## Point defects in crystals that contain thorium, calculated distance to the site's neighbours and change in volume per atom

The table lists the distance to the site's neighbours and change in volume per atom of 17 point defects in crystals that contain thorium, calculated with r2SCAN in the unnamed plane-wave code.

```
crystal    crystal structure                                                                 defect  mean distance to neighbours (Å)  change in volume (%)
Th2BrN2Cl             P2_1/m                                             Se-doped, cell of 24 atoms                             3.55                  −0.8
Th3Y              Cu3Au type                                             Hf-doped, cell of 32 atoms                             3.51                  −1.2
Th5Bi3              P6_3/mcm                                             Sr-doped, cell of 32 atoms                             3.35                   0.0
ThBiSe                P4/nmm                                              Y-doped, cell of 24 atoms                             3.23                  −0.6
ThGeTe                I4/mmm                                                                 10% Sn                             3.12                   1.0
ThOs2B2                 Fddd                                             Ba-doped, cell of 30 atoms                             3.08                   1.0
ThFe2            cubic Laves                                                                 25% Hf                             3.06                  −4.1
ThSiS                 I4/mmm                                             Cl-doped, cell of 30 atoms                             3.00                   0.2
ThSc3As4               Pm-3m                                                               6.25% Sn                             2.94                   1.2
ThAl8Pd4              I4/mmm                                                               6.25% Zn                             2.70                   0.1
ThRhSi3                 I4mm                                             Zn-doped, cell of 25 atoms                             2.55                   0.5
ThGa2                 P6/mmm  Si-doped, −0.75% biaxial strain in the (0001) plane, cell of 24 atoms                             2.41                  −0.3
ThSiO4              I4_1/amd                                              Y-doped, cell of 48 atoms                             2.39                  −0.9
ThCr2B6                 Immm                                                                16.7% F                             2.20                  11.3
ThIr3B2               P6/mmm                                             Fe-doped, cell of 36 atoms                             2.18                  −0.9
ThTi2O6                 C2/c                                                               12.5% In                             2.13                   1.7
ThRu2B2                 Fddd                                                               12.5% Fe                             2.01                  −1.9
```

In this table, distance to the site's neighbours and change in volume per atom show no clear relation. Range of the change in volume per atom: from −4.1 % for ThFe2 with 25% Hf to 11.3 % for ThCr2B6 with 16.7% F. The distance to the site's neighbours of ThCr2B6 with 16.7% F, 2.20 Å, is close to that of Fe-doped ThIr3B2, 2.18 Å. Their changes in volume per atom, 11.3 % and −0.9 %, are not.